Here 21 point defects in crystals that contain aluminium are listed with maximum gap near the Fermi level and change in volume per atom. These values were calculated in VASP 6.6.1 with PBEsol.

```
crystal      crystal structure                                                                defect  max. gap near the Fermi level (eV)  change in volume (%)
Ga3AlN4                  P-43m                                             B-doped, cell of 32 atoms                               2.370                 -3.22
AlGaInAs3                 Pmm2                                                                25% Zn                               0.377                 -0.52
Ga3AlAs4                  Pmm2                                            Zn-doped, cell of 32 atoms                               0.682                 -0.39
LiAlO2                    R-3m  N-doped, −0.75% biaxial strain in the (0001) plane, cell of 28 atoms                               5.519                 -0.31
AlP                zinc blende                                            Zn-doped, cell of 32 atoms                               1.404                 -0.27
Al6Sb3As2P                P31m                                            Ga-doped, cell of 36 atoms                               0.256                 -0.14
Al4SbAs3                 P-43m                                            Se-doped, cell of 32 atoms                               0.555                 -0.03
AlGa2In3N6                P3m1                                            Cd-doped, cell of 36 atoms                               0.306                  0.04
AlN                   wurtzite  Fe-doped, −0.5% biaxial strain in the (0001) plane, cell of 36 atoms                               1.253                  0.33
Al2CdS4                 spinel                                             P-doped, cell of 28 atoms                               1.819                  0.41
YSc2Al2N5                 R-3m                                                                  5% C                               0.217                  0.66
Al3As2P                   P3m1                                                               3.7% Sn                               1.255                  0.66
Al3InN4                     Pm                                                               6.25% C                               1.292                  0.74
AlGa3P4                  P-4m2                                            As-doped, cell of 32 atoms                               1.389                  0.76
AlGa2N3                   P3m1                                             O-doped, cell of 48 atoms                               2.018                  0.82
Al3GaSb3As                 R3m                                            Hg-doped, cell of 32 atoms                               0.260                  0.85
Sc2AlGaO6                   R3                                            Zr-doped, cell of 40 atoms                               4.229                  0.97
AlGaO3                      R3                                            Si-doped, cell of 40 atoms                               3.566                  1.18
AlGa2As3                  P3m1                                                              4.17% Bi                               0.411                  1.42
Al2GaN3                     Cm                                            Sc-doped, cell of 36 atoms                               3.175                  1.78
Al4Ga3As2P5                R3m                                                              8.33% Pb                               0.264                  1.81
```

Of the crystals in the table, Al4Ga3As2P5 with 8.33% Pb has the largest change in volume per atom, at 1.81 %. The smallest change in volume per atom belongs to B-doped Ga3AlN4, at -3.22 %. Sorting the table by the change in volume per atom does not bring the maximum gaps near the Fermi level into any clear order.